Calculated mean nearest-neighbour distance and minimum direct gap are given for 20 single layers that contain sulfur. The calculations were done with PBE+D3(BJ) in the unnamed plane-wave code.

| crystal | mean nearest-neighbour distance (Å) | minimum direct gap (eV) |
|---|---|---|
| Nb2W3Se5S5 | 2.4669 | 0.2 |
| MoSeS | 2.4421 | 1.6 |
| Sb4Te3S3 | 2.7526 | 1.0 |
| Hf3Se2S4 | 2.5658 | 0.9 |
| NbIr2BiS8 | 2.4213 | 0.2 |
| Ga4In2SeS5 | 2.4059 | 1.9 |
| Sn4Se7S | 2.6899 | 0.9 |
| GaInSeS | 2.5079 | 2.0 |
| Au2SO4 | 1.6604 | 2.1 |
| In6Te2Se3S | 2.6575 | 1.7 |
| Pt2SnSe3S3 | 2.5109 | 0.8 |
| In3TeSeS | 2.6429 | 1.5 |
| HfSeS | 2.5882 | 1.6 |
| Hf3Se5S | 2.6270 | 0.7 |
| ZrSnS4 | 2.5608 | 0.9 |
| SiSeS | 2.3738 | 1.4 |
| Mo3Se5S | 2.4848 | 1.6 |
| Zr3Hf2S10 | 2.5516 | 1.1 |
| WTeS | 2.5066 | 1.5 |
| GeSn2Se5S | 2.5988 | 0.5 |

No clear tendency links the mean nearest-neighbour distance to the minimum direct gap in these data. A mean minimum direct gap of 1.8 eV is obtained for the 4 crystals that contain indium. The remaining crystals give 1.1 eV. For Nb2W3Se5S5, the mean nearest-neighbour distance is 2.4669 Å, and for WTeS, 2.5066 Å. These are nearly the same. The minimum direct gap values, 0.2 eV and 1.5 eV, are not.